Calculations with PBE in GPAW gave the density of states near the Fermi level and substitution energy for 10 point defects in crystals that contain copper, which are tabulated below.

```
crystal   crystal structure                      defect  DOS within 0.4 eV of the Fermi level (states/eV per atom)  substitution energy (eV)
Hf2CuSb3              P-4m2  Zn-doped, cell of 24 atoms                                                      0.526                      −0.2
Cu                      fcc  Pt-doped, cell of 27 atoms                                                      0.280                      −0.7
Cu3Pt            Cu3Au type  Au-doped, cell of 32 atoms                                                      0.408                       0.3
Hf2Al3Cu               R-3m  Pb-doped, cell of 24 atoms                                                      0.633                       1.8
SrCu2Sb2               Cmme  Pd-doped, cell of 30 atoms                                                      0.313                      −0.8
Cu2Sb                P4/nmm  Pd-doped, cell of 24 atoms                                                      0.321                      −0.7
CuS2                   Pa-3  Ni-doped, cell of 24 atoms                                                      0.482                      −0.6
Al6Cu2Ru              P-3m1  Pd-doped, cell of 36 atoms                                                      0.359                      −1.1
Cu2SnBi               P-6m2  Cd-doped, cell of 32 atoms                                                      0.408                       0.2
ScCu2                I4/mmm  Ag-doped, cell of 27 atoms                                                      0.404                       0.1
```

The highest substitution energy in the table was found for Pb-doped Hf2Al3Cu, at 1.8 eV, and the lowest for Pd-doped Al6Cu2Ru, at −1.1 eV. The data showed a general tendency for the substitution energy to be higher where the density of states near the Fermi level was higher. Against this tendency, the density of states near the Fermi level of Zn-doped Hf2CuSb3 (0.526 states/eV per atom) exceeded that of Au-doped Cu3Pt (0.408 states/eV per atom), while the substitution energy of Zn-doped Hf2CuSb3, at −0.2 eV, was lower than that of Au-doped Cu3Pt, at 0.3 eV. The defects were treated as neutral, and their energies refer to atoms exchanged with the pure elements.